# Crystals that contain selenium: effective electron mass and band gap

For 11 crystals that contain selenium the calculated effective electron mass and band gap are given below. The calculations used HSE06 and were run in VASP. The structures used here come from earlier relaxations with r2SCAN. The mean atomic mass needs no calculation, since it follows from the formula of each crystal.

```
crystal        structure  electron mass (mₑ)  band gap (eV)  mean atomic mass (u)
AgSbSe              Pnma               0.073           0.62                102.87
ZnHgSe2           Pmn2_1               0.075           0.86                105.98
MgAg2SnSe4           I-4               0.144           1.33                 84.33
Mg2Ag4GeSnSe8         C2               0.149           1.45                 81.45
Pb8Te4SeS3          R-3m               0.151           1.02                146.45
MgAg2GeSe4           I-4               0.153           1.58                 78.57
Cu2SiSe3              Cc               0.157           1.43                 65.35
Al2CuAsSe2         I-4m2               0.207           1.84                 58.40
Zn2BeSeS2           P3m1               0.210           3.16                 47.14
Ga2TeSeS              Cc               0.389           2.77                 75.62
ZnPbSe2           Pmn2_1               0.452           1.85                107.63
```

Of all entries, ZnPbSe2 shows the largest effective electron mass (0.452 mₑ) and AgSbSe the smallest (0.073 mₑ). On the whole, the effective electron mass rises with the band gap: where the band gap is larger, the effective electron mass is mostly larger too. The tendency does not hold for Zn2BeSeS2 and ZnPbSe2. Although Zn2BeSeS2 has the larger band gap, 3.16 eV compared with 1.85 eV, its effective electron mass of 0.210 mₑ is smaller than the 0.452 mₑ of ZnPbSe2. The 4 crystals that contain silver have a mean effective electron mass of 0.130 mₑ, the others one of 0.234 mₑ. A pair close in band gap but not in effective electron mass is Al2CuAsSe2 and ZnPbSe2: band gap 1.84 eV and 1.85 eV, effective electron mass 0.207 mₑ and 0.452 mₑ.